This table gives the mean nearest-neighbour distance, density of states near the Fermi level and formation energy of 10 crystals that contain selenium. The figures were calculated, using PBE+D3(BJ) within VASP 6.6.1. Unlike the other columns, the mean atomic mass is fixed by the formula and was not computed.

| crystal | structure | mean nearest-neighbour distance (Å) | mean atomic mass (u) | DOS within 0.2 eV of the Fermi level (states/eV per atom) | formation energy (eV/atom) |
|---|---|---|---|---|---|
| WPbSe2N2 | P4mm | 2.29 | 96.17 | 0.330 | 0.200 |
| GaAgTeSe | P-6m2 | 2.61 | 96.04 | 0.345 | -0.037 |
| Pd3TeSe5 | P3m1 | 2.56 | 93.52 | 0.433 | -0.305 |
| TiSnSe4 | C2/m | 2.60 | 80.41 | 0.344 | -0.674 |
| NbVSe4 | P-6m2 | 2.54 | 76.62 | 0.591 | -0.762 |
| NbMoSe2S2 | P3m1 | 2.48 | 68.49 | 0.469 | -0.918 |
| NbWSeS3 | Cm | 2.44 | 75.32 | 0.449 | -0.971 |
| AlAgSeO | R3m | 2.32 | 57.46 | 0.296 | -1.062 |
| Nb2SeS3 | Pm | 2.48 | 60.16 | 0.827 | -1.087 |
| ScAgSeO | Pmm2 | 2.23 | 61.95 | 0.225 | -1.173 |

For the formation energy, the extremes are WPbSe2N2 (0.200 eV/atom) and ScAgSeO (-1.173 eV/atom), the former being the highest and the latter the lowest. The formation energy and the mean atomic mass tend to rise together: a higher formation energy mostly goes with a higher mean atomic mass. Compare AlAgSeO with ScAgSeO. The formation energy is -1.062 eV/atom for AlAgSeO and -1.173 eV/atom for ScAgSeO, so AlAgSeO has the higher formation energy, but its mean atomic mass is lower: 57.46 u against 61.95 u. If we separate out the 3 crystals that contain sulfur, their mean formation energy comes to -0.992 eV/atom, compared with -0.545 eV/atom for the rest.

Some of these crystals exist only on paper, and calculations of this kind do not show whether all of them can be made.